### Films that contain iridium and their calculated work function, density of states near the Fermi level and mean nearest-neighbour distance

This table contains the work function, density of states near the Fermi level and mean nearest-neighbour distance of 12 films that contain iridium. All values were obtained from calculations with PBEsol in Quantum ESPRESSO.

```
crystal        crystal structure    film  work function (eV)  DOS within 0.2 eV of the Fermi level (states/eV per atom)  mean nearest-neighbour distance (Å)
ScIr3(111)            Cu3Au type   6.7 Å               4.681                                                      0.976                               2.6903
IrSi(001)                   Pnma  12.5 Å               4.857                                                      0.468                               2.3908
IrS2(001)                   Pa-3   5.7 Å               5.059                                                      0.892                               2.2943
PtIr3(0001)             P6_3/mmc   4.5 Å               5.562                                                      1.316                               2.6489
IrTe2(010)                  C2/m   8.0 Å               4.874                                                      0.477                               2.5575
IrRu(11-20)              WC type   8.1 Å               4.849                                                      1.527                               2.5671
CdIr4(10-11)                R-3m   4.7 Å               5.105                                                      1.249                               2.5608
TiIrSi2(010)              Pmc2_1   9.3 Å               4.814                                                      0.698                               2.3847
PtIrSiGe(100)             Pmn2_1   3.6 Å               4.757                                                      0.476                               2.3729
Rh2IrSn(100)              I4/mmm   4.0 Å               4.603                                                      1.153                               2.5618
NbIrSi(010)                 Pnma   7.6 Å               4.788                                                      0.785                               2.4545
IrGe(010)                   Pnma   7.1 Å               4.749                                                      0.518                               2.4137
```

Among these crystals, the work function is largest for PtIr3(0001) (5.562 eV) and smallest for Rh2IrSn(100) (4.603 eV). For the crystals considered here, the work function and the density of states near the Fermi level vary largely independently of each other. In work function, IrTe2(010) and IrRu(11-20) are almost equal, at 4.874 eV and 4.849 eV. In density of states near the Fermi level, by contrast, they differ distinctly, at 0.477 states/eV per atom and 1.527 states/eV per atom.